Films with (010) faces that contain phosphorus: mean nearest-neighbour distance and surface energy

Each of the 13 films with (010) faces that contain phosphorus below appears with its mean nearest-neighbour distance and surface energy, computed with PET-OMat-S+D3(BJ) in UPET 0.3.1.

| crystal | crystal structure | film | mean nearest-neighbour distance (Å) | surface energy (J/m²) |
|---|---|---|---|---|
| AlInAsP(010) | Pm | 6.1 Å | 2.431 | 0.87 |
| TaNbP2(010) | Imm2 | 10.0 Å | 2.475 | 3.45 |
| Nb2AsP(010) | Pc | 14.5 Å | 2.522 | 2.54 |
| Ga3As2P(010) | Imm2 | 6.0 Å | 2.403 | 0.86 |
| GaIn4AsP4(010) | Cm | 6.2 Å | 2.485 | 0.82 |
| AlB2AsP2(010) | Imm2 | 5.2 Å | 2.059 | 1.38 |
| AlInP2(010) | Pmc2_1 | 6.9 Å | 2.418 | 0.81 |
| Al2In3SbP4(010) | Cm | 6.2 Å | 2.460 | 0.83 |
| Ga6As5P(010) | Cm | 17.9 Å | 2.416 | 0.81 |
| AlB3As2P2(010) | Cm | 8.5 Å | 2.029 | 1.21 |
| GaInAsP(010) | Cm | 4.1 Å | 2.399 | 0.61 |
| B5P3N2(010) | Imm2 | 22.2 Å | 1.698 | 2.27 |
| Al6SbAs3P2(010) | Cm | 18.2 Å | 2.406 | 0.89 |

For surface energy, the extremes are TaNbP2(010) with 3.45 J/m² and GaInAsP(010) with 0.61 J/m². No clear connection between mean nearest-neighbour distance and surface energy appears in these data. TaNbP2(010) and Al2In3SbP4(010) have nearly the same mean nearest-neighbour distance (2.475 Å and 2.460 Å) but clearly different values of surface energy (3.45 J/m² and 0.83 J/m²).